Crystals of two elements: computed band gaps

Using VASP with G0W0@PBEsol, the band gaps were calculated for 9 crystals of two elements, and the table below gives the values. Relaxed structures were taken from a prior step with PBEsol. As for the mean atomic mass, it follows from the formula rather than from the calculations.

| crystal | structure | mean atomic mass (u) | band gap (eV) |
|---|---|---|---|
| BeO | P4_2/mnm | 13 | 9.9 |
| SiGe7 | P-43m | 67 | 0.7 |
| HfO2 | Pca2_1 | 70 | 6.1 |
| BaO2 | I4/mmm | 56 | 4.0 |
| Y2O3 | P-3m1 | 45 | 5.9 |
| KI | CsCl type | 83 | 5.3 |
| AlAs | wurtzite | 51 | 2.4 |
| CO2 | P6_222 | 15 | 9.3 |
| SiO2 | R32 | 20 | 8.9 |

In most cases, a crystal with a larger band gap has a lower mean atomic mass. Against this trend, HfO2 has a larger band gap than AlAs (6.1 eV and 2.4 eV), but a mean atomic mass that is higher, 70 u as opposed to 51 u. A mean band gap of 7.4 eV is found for the 6 crystals that contain oxygen, compared with 2.8 eV for the others.